**Crystals of space group Cmcm: band gap and density**

This entry collects the band gap and density of 8 crystals of space group Cmcm. The values are results of PBE+D3(BJ) calculations performed with VASP.

```
crystal  band gap (eV)  density (g/cm³)
Ta2O5              3.1             7.39
Nb2O5              2.7             4.48
AgAuS              0.5             9.47
CuSe               0.0             6.13
AuO2               0.0             9.11
YTe3               0.0             6.75
CuO2               0.0             5.63
AgO2               0.0             6.47
```

Comparison of the band gap with the density reveals no consistent tendency in either direction. The density ranges from 4.48 g/cm³ for Nb2O5 to 9.47 g/cm³ for AgAuS.